The table below lists the band gaps of 12 crystals of space group C2/m, calculated with HSE06@PBE in GPAW 26.7.0. The crystal structures had been relaxed with r2SCAN before these calculations. The mean atomic mass is not a result of the calculations. It follows directly from the formula.

```
crystal      mean atomic mass (u)  band gap (eV)
Y2Ge2O7                        40          5.894
K2BrCl                         48          5.753
Na2HfZnO4                      44          4.759
Ca10ZnCdO12                    32          4.747
Nb2O5                          38          4.162
HfGe3O8                        44          3.845
Tl2CO3                         78          3.723
AgPS3                          47          2.486
RbAuCl3                        78          1.483
TaSeN                          91          1.210
Pb5SeS4                       124          0.814
Pb2SeS                        131          0.770
```

The mean atomic mass and the band gap broadly move in opposite directions. Crystals with a higher mean atomic mass mostly have a smaller band gap. Compare K2BrCl with Nb2O5. The mean atomic mass is 48 u for K2BrCl and 38 u for Nb2O5, so it is higher for K2BrCl, yet the band gap of K2BrCl, 5.753 eV, is larger than the 4.162 eV of Nb2O5. The band gap ranges from 0.770 eV for Pb2SeS to 5.894 eV for Y2Ge2O7.